**Films with (001) faces: calculated density of states near the Fermi level and work function**

The following table summarizes calculated density of states near the Fermi level and work function for 10 films with (001) faces. The calculations employed PBEsol as implemented in Quantum ESPRESSO. All calculations were performed on structures previously relaxed at the PBE level.

| crystal | crystal structure | film | DOS within 0.2 eV of the Fermi level (states/eV per atom) | work function (eV) |
|---|---|---|---|---|
| ScN(001) | rock salt | 15.8 Å | 0.0 | 3.64 |
| TiN(001) | rock salt | 4.2 Å | 0.6 | 2.68 |
| NiGe(001) | Pnma | 8.8 Å | 0.5 | 4.57 |
| PdSe2(001) | Pa-3 | 6.3 Å | 0.2 | 5.19 |
| TaB(001) | rock salt | 13.8 Å | 0.2 | 4.96 |
| Mo(001) | bcc | 12.6 Å | 0.9 | 3.93 |
| W2Mo(001) | Fmmm | 6.7 Å | 0.9 | 4.97 |
| Ta(001) | bcc | 10.0 Å | 0.9 | 3.86 |
| ZrN(001) | rock salt | 13.8 Å | 0.3 | 2.39 |
| In(001) | – | 14 Å, In at the surface | 0.5 | 3.94 |

Among the crystals considered, PdSe2(001) has the largest work function (5.19 eV), while ZrN(001) has the smallest (2.39 eV). The present results reveal no clear association between work function and density of states near the Fermi level.